w2dynamics calculations at the PBEsol+DMFT level gave the maximum instantaneous d-shell moment, quasiparticle mass enhancement and maximum lasting d-shell moment of the 14 crystals that contain zirconium listed here. Before these calculations, each structure was relaxed with PBEsol. The DMFT results are for the paramagnetic state at 600 K.

```
crystal       structure  max. instantaneous moment of a d shell (μB)  mass enhancement  max. lasting moment of a d shell (μB)
Zr3Al3Ag2Pd       P-62m                                         0.78             1.001                                   0.02
Zr3Al3PdRh2       P-62m                                         1.22             1.020                                   0.02
ZrGa5Co          P4/mmm                                         1.34             1.087                                   0.07
ZrHfTiN3           Imm2                                         1.45             1.139                                   0.15
ZrTi            WC type                                         1.66             1.097                                   0.13
Zr2HfNbS8          C222                                         1.68             1.116                                   0.30
ZrWMoN3            Imm2                                         1.69             1.086                                   0.16
ZrV3C4            Pm-3m                                         1.74             1.188                                   0.17
ZrFePb             Ima2                                         1.83             1.434                                   0.47
ZrTaV4            I-4m2                                         1.89             1.205                                   0.28
ZrTaV4            F-43m                                         1.89             1.198                                   0.28
ZrTaV4             Pmma                                         1.91             1.201                                   0.30
ZrTaV4       I2_12_12_1                                         1.91             1.196                                   0.29
Zr2HfVS8           C222                                         1.94             1.819                                   1.06
```

- The maximum instantaneous d-shell moment tends to be larger where the quasiparticle mass enhancement is larger.
- Compare ZrFePb and ZrTaV4 (I2_12_12_1): the quasiparticle mass enhancement is 1.434 against 1.196, the maximum instantaneous d-shell moment 1.83 μB against 1.91 μB, so ZrFePb combines a larger quasiparticle mass enhancement with a maximum instantaneous d-shell moment that is smaller.
- ZrHfTiN3 and ZrWMoN3 also deviate. The quasiparticle mass enhancement of ZrHfTiN3 is larger (1.139 against 1.086), but its maximum instantaneous d-shell moment, 1.45 μB, is smaller than the 1.69 μB of ZrWMoN3.
- Averaged over the 3 crystals that contain hafnium, the quasiparticle mass enhancement is 1.358. The remaining crystals average 1.156.